Crystals of three elements: bulk modulus, Young's modulus, minimum direct gap and volume per atom

The table lists the bulk modulus, Young's modulus, minimum direct gap and volume per atom of 6 crystals of three elements. All values were calculated with GFN1-xTB in tblite.

\begin{tabular}{lrrrrr}
\hline
crystal & structure & bulk modulus (GPa) & Young's modulus (GPa) & minimum direct gap (eV) & volume per atom (Å³) \\
\hline
Si5Ge6Sn & C2 & 75.78 & 93.7 & 0.517 & 23.74 \\
ZrSi5N8 & I-4 & 194.29 & 161.5 & 1.895 & 11.02 \\
Si7SnC8 & F-43m & 197.57 & 313.2 & 1.915 & 11.47 \\
MgAg6Cl8 & Fm-3m & 56.41 & 35.5 & 1.983 & 22.17 \\
CdAg6Cl8 & Fm-3m & 55.46 & 33.1 & 2.094 & 22.46 \\
Cu2ICl & Pmc2\_1 & 55.04 & 41.1 & 2.139 & 25.08 \\
\hline
\end{tabular}

There is a trend in the table. Crystals with a higher bulk modulus tend to have a smaller volume per atom. Si5Ge6Sn does not fit the trend when compared with MgAg6Cl8. It has the higher bulk modulus of the two (75.78 GPa and 56.41 GPa). However, its volume per atom is larger (23.74 Å³ and 22.17 Å³). The 3 crystals that contain chlorine have a mean volume per atom of 23.24 Å³. For the rest, the mean is 15.41 Å³. Cu2ICl has the largest volume per atom in the table, at 25.08 Å³. ZrSi5N8 has the smallest volume per atom, at 11.02 Å³.